This table holds calculated minimum direct gaps for 10 crystals that contain magnesium. The calculations used G0W0@PBEsol and were run in VASP 6.6.1. Before these calculations, I relaxed the crystal structures with PBEsol. The mean atomic mass in the table is not a result of the calculations. It follows from the formula of each crystal.

```
crystal                    mean atomic mass (u)  minimum direct gap (eV)
MgBe2N2 (P-3m1)                            14.1                      6.8
MgS (zinc blende)                          28.2                      5.1
MgZnO2 (P3m1)                              30.4                      3.6
MgZn3O4 (Amm2)                             35.6                      2.5
CsMgF3 (cubic perovskite)                  42.8                     10.6
BaMgCdTeO6 (F-43m)                         49.8                      1.3
SrMg2As2 (P-3m1)                           57.2                      2.4
CaMg2Sb2 (P-3m1)                           66.4                      2.0
MgZnCdSe3 (P3m1)                           73.2                      1.8
MgZn2Te3 (P3m1)                            89.6                      2.3
```

Crystals with a larger minimum direct gap mostly have a lower mean atomic mass. Against this trend, MgZn2Te3 has a mean atomic mass of 89.6 u, which is higher than the 49.8 u of BaMgCdTeO6, although its minimum direct gap of 2.3 eV is larger than the 1.3 eV of BaMgCdTeO6.